# Computed mean nearest-neighbour distance and effective hole mass for a set of crystals that contain strontium

The following table collects mean nearest-neighbour distance and effective hole mass for 11 crystals that contain strontium. These are calculated values, obtained with PBE using GPAW.

```
crystal,structure,mean nearest-neighbour distance (Å),hole mass (mₑ)
K2SrSnCl6,P4/mmm,3.02,0.220
Ba2Sr2TeSe3,P4mm,3.22,0.419
SrLuCuS3,Cmcm,2.51,0.623
BaSrMgTeO6,F-43m,2.15,1.185
Sr2Zr2Se5O,Amm2,2.60,0.365
BaSrTi2O6,Cm,2.05,1.521
SrGaSiH,P3m1,2.14,0.492
SrLaTlWO6,F-43m,2.21,0.985
BaSrHfTiO6,F-43m,2.18,1.215
Sr3CaSe4,Cmmm,3.08,0.427
Sr3SiSe,P3m1,3.12,0.562
```

If we compare the mean nearest-neighbour distance with the effective hole mass, we see a general tendency for a larger mean nearest-neighbour distance to come with a smaller effective hole mass. We should not read too much into this tendency. For SrLaTlWO6 the mean nearest-neighbour distance is 2.21 Å and for SrGaSiH it is 2.14 Å, so SrLaTlWO6 has the larger mean nearest-neighbour distance. Its effective hole mass, however, is larger, at 0.985 mₑ against 0.492 mₑ. The same kind of exception appears for Sr3SiSe and Sr2Zr2Se5O. Although the mean nearest-neighbour distance of Sr3SiSe (3.12 Å) is larger than that of Sr2Zr2Se5O (2.60 Å), the effective hole mass of Sr3SiSe (0.562 mₑ) is larger than that of Sr2Zr2Se5O (0.365 mₑ).